## Table of mean nearest-neighbour distance and effective electron mass across crystals that contain lead

For 12 crystals that contain lead we calculated the mean nearest-neighbour distance and effective electron mass with LAK, using VASP 6.6.1. The results are collected in the table below.

| crystal | mean nearest-neighbour distance (Å) | electron mass (mₑ) |
|---|---|---|
| WPbO4 (I4_1/a) | 1.941 | 1.04 |
| CsPbBr3 (cubic perovskite) | 3.234 | 0.25 |
| HfAl2PbO6 (P4/mmm) | 1.989 | 0.58 |
| ZrSnPb2O6 (I4mm) | 2.162 | 0.34 |
| ZrAl2PbO6 (R32) | 1.987 | 1.38 |
| Cs4CaPb3Br12 (Im-3m) | 3.172 | 0.32 |
| PbCl2 (P4_2/mnm) | 2.916 | 0.67 |
| CsPbBr3 (Pnma) | 3.139 | 0.74 |
| PbZrO3 (Amm2) | 2.114 | 0.37 |
| PbSb2O6 (P-31m) | 2.068 | 0.42 |
| PbSO3 (P2_1/m) | 1.745 | 0.69 |
| CsRbPb2Br6 (P4/mmm) | 3.228 | 0.25 |

In most rows, a larger effective electron mass is paired with a smaller mean nearest-neighbour distance. Treat this as a tendency, not a rule. CsPbBr3 (Pnma) and PbSb2O6 go against this tendency. The effective electron mass of CsPbBr3 (Pnma) (0.74 mₑ) is larger than that of PbSb2O6 (0.42 mₑ), yet its mean nearest-neighbour distance (3.139 Å) is larger than the mean nearest-neighbour distance of PbSb2O6 (2.068 Å).